This table contains formation energy and Fermi velocity of 7 crystals that contain bismuth. The values come from PBEsol calculations run in VASP 6.6.1.

| crystal | structure | formation energy (eV/atom) | mean Fermi velocity (×10⁵ m/s) |
|---|---|---|---|
| LiPd2Bi | Heusler | −0.43 | 6.677 |
| ThBi | R-3m | −0.30 | 5.439 |
| Li2HgBi | F-43m | −0.28 | 5.228 |
| AuBiS2 | Amm2 | −0.10 | 8.167 |
| GaAuBi2 | P4/mmm | 0.08 | 9.740 |
| BiS3 | R3m | 0.15 | 4.015 |
| AgBi3 | Cmmm | 0.18 | 8.112 |

- The highest formation energy in the table belongs to AgBi3 (0.18 eV/atom), the lowest to LiPd2Bi (−0.43 eV/atom).
- Within this set, formation energy does not follow Fermi velocity in any clear way.
- AuBiS2 and AgBi3 have nearly the same Fermi velocity (8.167 ×10⁵ m/s and 8.112 ×10⁵ m/s) but clearly different formation energies (−0.10 eV/atom and 0.18 eV/atom).